### Band gaps of crystals that contain sulfur

For 10 crystals that contain sulfur, we collect here the band gaps as obtained from LAK calculations carried out in VASP. Structural relaxation had been carried out beforehand with PBEsol, and these structures were used without change. The mean atomic mass listed in the table follows from the formula alone and was not computed.

```
crystal      structure  band gap (eV)  mean atomic mass (u)
CoNiS2           P-3m1          0.000                  45.4
La4SeSO4          P2/m          3.224                  73.1
LiLu4InS8        F-43m          1.693                  77.0
MgCd3TeSe2S         Pm          1.734                  84.9
Nb5Te2S2          C2/m          0.000                  87.1
Cd4TeSeS2         Cmmm          0.000                  90.0
Sn4TeSeS2         Cmmm          0.000                  93.2
InTlS2            R-3m          1.188                  95.8
CdPb2SeS2        P-3m1          1.162                 111.7
Pb5Te2Se2S         R3m          0.987                 148.1
```

For the 5 entries that contain tellurium, the mean band gap comes to 0.544 eV. The other entries average 1.453 eV. There is no evident connection here between the mean atomic mass and the band gap.

Calculations of this kind do not show whether all of these crystals can be made, and some of them exist only on paper.